Calculated density and mean nearest-neighbour distance of crystals that contain vanadium

For 8 crystals that contain vanadium, the density and mean nearest-neighbour distance were calculated with PBE using VASP 6.6.1. The results are given in the table below. The mean atomic mass was not calculated but followed directly from the formula of each crystal. These calculations did not establish whether every crystal listed can be synthesised. Some are known only as hypothetical structures.

\begin{tabular}{lrrr}
\hline
crystal & density (g/cm³) & mean atomic mass (u) & mean nearest-neighbour distance (Å) \\
\hline
VWMo2O8 (Pmmm) & 7.0 & 46.2 & 1.966 \\
V3In3N8 (Pm) & 4.8 & 43.5 & 1.881 \\
V4Co4SiSn3 (P-43m) & 7.3 & 68.6 & 2.438 \\
ZrVS8 (P422) & 3.5 & 39.9 & 2.228 \\
TiVO4 (Cm) & 3.8 & 27.1 & 1.834 \\
Ca2VGaO6 (P2\_1/c) & 4.4 & 29.7 & 1.978 \\
VMn3N (Pm-3m) & 7.4 & 46.0 & 2.019 \\
ScVB4 (Pmmm) & 4.4 & 23.2 & 1.955 \\
\hline
\end{tabular}

A tendency was seen for the density to be higher in crystals with a higher mean atomic mass. For ZrVS8 and ScVB4, the relation was reversed: ZrVS8 had the higher mean atomic mass (39.9 u, compared with 23.2 u), yet its density (3.5 g/cm³) was lower than that of ScVB4 (4.4 g/cm³). The volume per atom of ZrVS8 is 19.05 Å³, against 8.82 Å³ for ScVB4. This larger volume makes ZrVS8 the less dense crystal even though its atoms are heavier. The highest density in the set belonged to VMn3N, at 7.4 g/cm³, while ZrVS8 had the lowest density, at 3.5 g/cm³.